# Listing of shear modulus and elastic constant C11 for crystals that contain gallium

All values below come from PBEsol calculations in ABINIT 10.8.3 and give the shear modulus and elastic constant C11 of 15 crystals that contain gallium.

```
crystal    structure  shear modulus (GPa)  C11 (GPa)
ScGaN2        P4/mmm                142.6        430
GaRu       CsCl type                102.8        330
Ga2InN3        I-4m2                 82.5        308
AlGaInN3        P3m1                 82.0        298
AlGaIn2O6      P-6m2                 83.2        288
YGaN2          P-4m2                 32.9        225
GaBP2           P3m1                 81.2        218
GaAlP2         P-4m2                 49.4        163
AlGa2SbP2      I-4m2                 41.0        138
GaInBP3         P3m1                 45.4        135
Ga2SbAs        P-4m2                 35.1        110
Al2GaSb3       I-4m2                 29.9         98
GaAlSb2        P-4m2                 30.3         98
Ga3InSb4       P-4m2                 25.8         86
AlGaHgS4         I-4                 23.5         63
```

At the top in elastic constant C11 stands ScGaN2 with 430 GPa, at the bottom AlGaHgS4 with 63 GPa. Crystals with a higher shear modulus tend to have a higher elastic constant C11 as well. Exceptions exist, among them GaInBP3 and YGaN2. The shear modulus of GaInBP3 is higher (45.4 GPa versus 32.9 GPa), while its elastic constant C11 is lower (135 GPa versus 225 GPa). The mean elastic constant C11 is 315 GPa for the 4 crystals that contain nitrogen and 157 GPa for all others.